The following table holds calculated volume per atom and formation energy for 8 crystals that contain vanadium. The calculations used r2SCAN+SOC and were run in the unnamed plane-wave code. The column of mean atomic mass follows from the chemical formula and was not calculated.

```
crystal	structure	volume per atom (Å³)	formation energy (eV/atom)	mean atomic mass (u)
VP2	C2/m	13.6	-0.66	37.6
Ta2NbVN4	Pmm2	10.3	-1.29	70.2
V7Ru	Im-3m	13.2	-0.18	57.2
TaVN2	P-6	10.4	-1.27	65.0
TaV2	cubic Laves	14.9	-0.13	94.3
VIr3	P6_3/mmc	13.8	-0.55	156.9
VMoGe4	Cmme	14.8	-0.09	72.9
VMoN	Imma	11.2	-0.68	53.6
```

Of the crystals in the table, VMoGe4 has the highest formation energy, -0.09 eV/atom, and Ta2NbVN4 the lowest formation energy, -1.29 eV/atom. As a tendency, the volume per atom is larger in those crystals whose formation energy is higher. Compare V7Ru and VP2: the first has the higher formation energy, -0.18 eV/atom against -0.66 eV/atom, but its volume per atom is smaller, 13.2 Å³ against 13.6 Å³. Averaged over the 3 crystals that contain nitrogen, the formation energy is -1.08 eV/atom. Over the remaining crystals it is -0.32 eV/atom.